UPET calculations with PET-OMAD-S provided the bulk modulus, mean nearest-neighbour distance, shear modulus and entropy at 298 K of the 9 crystals of space group Fm-3m in the table.

| crystal | bulk modulus (GPa) | mean nearest-neighbour distance (Å) | shear modulus (GPa) | entropy at 298 K (J/(K·mol of atoms)) |
|---|---|---|---|---|
| BaSr3 | 10.4 | 4.096 | 6.3 | 56.3 |
| LaYSn6 | 57.7 | 3.321 | 14.2 | 49.1 |
| Ta3Au | 199.9 | 2.822 | 43.9 | 41.8 |
| WMo3 | 268.8 | 2.716 | 99.3 | 30.1 |
| TiTaRh6 | 255.1 | 2.702 | 142.0 | 31.1 |
| VW3 | 265.6 | 2.693 | 99.5 | 31.0 |
| CrW3 | 280.3 | 2.673 | 106.0 | 31.6 |
| V3W | 196.0 | 2.605 | 30.8 | 30.1 |
| Sc6InSnC2 | 101.7 | 2.431 | 85.9 | 25.5 |

The shear modulus and the bulk modulus tend to increase together across the table. TiTaRh6 and WMo3 are one exception. TiTaRh6 has the higher shear modulus of the two, 142.0 GPa compared with 99.3 GPa, while its bulk modulus, 255.1 GPa, is lower than that of WMo3, 268.8 GPa. Among the crystals, the 4 that contain tungsten average 252.7 GPa in bulk modulus, against 125.0 GPa for the remainder. The bulk modulus ranges from 10.4 GPa for BaSr3 to 280.3 GPa for CrW3.